Here are 17 crystals that contain aluminium with their elastic constant C13 and elastic constant C12. Every value comes from a PET-OMAD-S calculation in UPET.

```
crystal     structure  C13 (GPa)  C12 (GPa)
AlW2N        P6_3/mmc      167.8        204
YAl2GaN4       I4/mmm      139.9         80
ScAlB2N4         P3m1      134.0        259
TiNbAl2Ru4     P4/mmm      133.0        149
Al3NiCu2       P4/mmm      125.5        128
Zr2AlRh4Bi       R-3m      108.1        147
ZnAl4Cu          I422       65.4         57
AlBPN             R3m       65.2         86
NbAl5          P6_322       61.5         47
Zr4AlGe         P-6m2       46.8         94
Al4Ga2As5N       P3m1       40.0         81
LiAl2Cd2       P4/nmm       37.2         65
NbAl3          I4/mmm       35.8        105
CaAl2SiPb        P3m1       32.5         45
BaMgAl3         I-4m2       30.9         24
AlInTe3      P6_3/mmc       30.2         57
Y6AlPbC2       P4/mmm       27.8         27
```

Sort by elastic constant C13 and the elastic constant C12 mostly climbs along, though a few crystals step out of line. Take ZnAl4Cu and NbAl3: the elastic constant C13 is higher for ZnAl4Cu (65.4 GPa against 35.8 GPa), but the elastic constant C12 is lower (57 GPa against 105 GPa). The elastic constant C12 spans from BaMgAl3, at 24 GPa, to ScAlB2N4, at 259 GPa.